# Elastic constant C33 and bulk modulus for a set of crystals that contain indium

Listed below are 8 crystals that contain indium with their elastic constant C33 and bulk modulus. The values were calculated in UPET at the PET-OMat-S level. The mean atomic mass was taken from the formula and was not calculated.

```json
[
  {"crystal": "Rb2InAuI6 (P4/mmm)", "mean atomic mass (u)": 124.4, "C33 (GPa)": 28, "bulk modulus (GPa)": 19.32},
  {"crystal": "InCuSe2 (R3m)", "mean atomic mass (u)": 84.1, "C33 (GPa)": 85, "bulk modulus (GPa)": 49.58},
  {"crystal": "In4As3P (P3m1)", "mean atomic mass (u)": 89.4, "C33 (GPa)": 102, "bulk modulus (GPa)": 49.60},
  {"crystal": "LuMgAl3In3 (P-4m2)", "mean atomic mass (u)": 78.1, "C33 (GPa)": 83, "bulk modulus (GPa)": 56.03},
  {"crystal": "Ga3InBAs5 (R3m)", "mean atomic mass (u)": 70.9, "C33 (GPa)": 141, "bulk modulus (GPa)": 62.27},
  {"crystal": "TiIn3C3 (P6_3/mmc)", "mean atomic mass (u)": 61.2, "C33 (GPa)": 99, "bulk modulus (GPa)": 96.19},
  {"crystal": "Lu3InN4 (P4/mmm)", "mean atomic mass (u)": 87.0, "C33 (GPa)": 311, "bulk modulus (GPa)": 162.75},
  {"crystal": "Ga2InB3N6 (P3m1)", "mean atomic mass (u)": 30.9, "C33 (GPa)": 604, "bulk modulus (GPa)": 211.24}
]
```

Of the crystals in the table, Ga2InB3N6 had the highest elastic constant C33, at 604 GPa, and Rb2InAuI6 the lowest, at 28 GPa. Crystals with a higher bulk modulus mostly had a higher elastic constant C33 as well. The tendency did not hold for LuMgAl3In3 and InCuSe2. LuMgAl3In3 had a bulk modulus of 56.03 GPa and an elastic constant C33 of 83 GPa, while InCuSe2 had 49.58 GPa and 85 GPa, so the higher bulk modulus came with the lower elastic constant C33. These calculations did not establish that all of the crystals can be made. Some of them have been described only on paper.